### Results for crystals that contain germanium: volume per atom and formation energy

The table below lists the volume per atom and formation energy of 13 crystals that contain germanium. I calculated all values with MACE-MPA-0 in MACE.

| crystal | volume per atom (Å³) | formation energy (eV/atom) |
|---|---|---|
| CrWSi2Ge2 (Amm2) | 13.9 | -0.09 |
| GeO2 (Pbca) | 10.1 | -1.74 |
| ScNbGe2O8 (I-4) | 10.4 | -2.43 |
| Ge2Sn3C3 (R3m) | 17.7 | 0.65 |
| SiGe2C (R3m) | 16.0 | 0.34 |
| Ge3Sn (Cm) | 26.1 | 0.04 |
| Ni7PtSiGe7 (Cm) | 13.9 | -0.34 |
| Si2GeN4 (Imma) | 9.0 | -0.63 |
| Si3Ge4Sn (Pmm2) | 23.3 | 0.06 |
| Al3Pd2Pt2Ge (P1) | 14.8 | -0.84 |
| YMn6Ge6 (P6/mmm) | 14.7 | -0.35 |
| Co2NiPdGe4 (Pm) | 14.1 | -0.29 |
| GeSb2Se4 (I-4m2) | 26.5 | -0.16 |

In most cases, the crystal with the higher formation energy also has the larger volume per atom. One counterexample is SiGe2C compared with GeSb2Se4. Its formation energy is higher (0.34 eV/atom versus -0.16 eV/atom), while its volume per atom is smaller (16.0 Å³ versus 26.5 Å³). A further exception is CrWSi2Ge2 against Al3Pd2Pt2Ge: CrWSi2Ge2 has the higher formation energy (-0.09 eV/atom versus -0.84 eV/atom), but its volume per atom is smaller, at 13.9 Å³ compared with 14.8 Å³. In this table Ge2Sn3C3 has the highest formation energy, 0.65 eV/atom, and ScNbGe2O8 the lowest, -2.43 eV/atom. Split into two groups, the table gives a mean formation energy of 0.25 eV/atom for the 3 crystals that contain tin and -0.65 eV/atom for all others.